Crystals of space group Cmmm: Debye temperature, bulk modulus and volume per atom

Here we list 10 crystals of space group Cmmm together with their Debye temperature, bulk modulus and volume per atom. The values are results of PBEsol calculations that we run in VASP.

| crystal | elastic Debye temperature (K) | bulk modulus (GPa) | volume per atom (Å³) |
|---|---|---|---|
| Al3Ga | 311.96 | 75.30 | 16.381 |
| NbMo3 | 439.46 | 255.17 | 15.815 |
| AgMo | 310.98 | 195.35 | 15.763 |
| TiPt2 | 345.65 | 244.37 | 14.893 |
| Ti6Co2NiW3 | 354.73 | 193.11 | 14.199 |
| Y3HfN4 | 604.18 | 199.76 | 13.356 |
| ZrHfNi4Si4 | 475.15 | 188.91 | 13.322 |
| Ir3RuO8 | 476.81 | 297.52 | 10.527 |
| Hf2SiGeO8 | 612.09 | 242.99 | 10.500 |
| SiGeSn2O8 | 658.45 | 225.76 | 10.361 |

The table shows a tendency for volume per atom to fall where Debye temperature rises. One departure is seen for NbMo3, whose Debye temperature of 439.46 K is higher than the 345.65 K of TiPt2, while its volume per atom of 15.815 Å³ is larger than the 14.893 Å³ of TiPt2. On average, the volume per atom comes to 10.463 Å³ for the 3 crystals that contain oxygen and to 14.818 Å³ for the rest.